None of the numbers below were measured. The band gap on the k-point mesh and maximum atomic spin moment of these 7 crystals that contain fluorine were calculated with r2SCAN in VASP. For the geometry, an earlier relaxation with PBE+U was used. Gaps under 0.1 eV are given as zero. The mean atomic mass is simply worked out from the formula, not calculated like the other properties.

```
crystal,structure,gap on the k-point mesh (eV),max. spin moment of an atom (μB),mean atomic mass (u)
RbZrMnF7,Cmcm,3.84,4.7,36.46
CsCoCuF6,Imma,0.00,3.1,41.04
V2Cr2O3F9,C2,0.46,2.9,26.55
CsCrPdF6,Imma,1.41,2.8,45.03
ScCoF5,Cmcm,1.89,2.8,28.41
Na2AlCoF7,Imma,1.83,2.8,24.08
RbK3Cr2F12,P-4m2,0.63,1.9,29.71
```

Of all the crystals here, RbZrMnF7 has the largest band gap on the k-point mesh (3.84 eV) and CsCoCuF6 the smallest (0.00 eV). Whatever the band gap on the k-point mesh, the mean atomic mass seems to go its own way in this table.